Computed gap between filled and empty levels and maximum atomic spin moment for point defects in crystals that contain lithium

The table below lists the gap between filled and empty levels and maximum atomic spin moment of 8 point defects in crystals that contain lithium, all calculated with LAK in VASP. Before these calculations, all structures were relaxed with PBE.

```
crystal	crystal structure	defect	gap between filled and empty levels (eV)	max. spin moment of an atom (μB)
Li2TaNbO6	R3	Ta vacancy, cell of 39 atoms	0.000	0.903
Li6MoGeO8	P2	12.5% F	1.202	0.843
LiBiO3	R-3c	8.33% N	0.450	0.772
LiInSnO4	Pmc2_1	In vacancy, cell of 27 atoms	0.000	0.544
KLiTa2O6	Pmm2	Ta vacancy, cell of 29 atoms	0.934	0.450
LiCl	wurtzite	Te-doped, cell of 48 atoms	0.000	0.445
Li16Nb2N8O	R-3	N vacancy (site 1 of 2), cell of 26 atoms	0.000	0.417
LiPbIO	C2/m	I interstitial, cell of 25 atoms	0.785	0.300
```

No consistent pattern links the maximum atomic spin moment to the gap between filled and empty levels among the crystals listed. Similar maximum atomic spin moments, 0.450 μB for the Ta vacancy in KLiTa2O6 and 0.445 μB for Te-doped LiCl, go here with distinctly different gaps between filled and empty levels, 0.934 eV and 0.000 eV.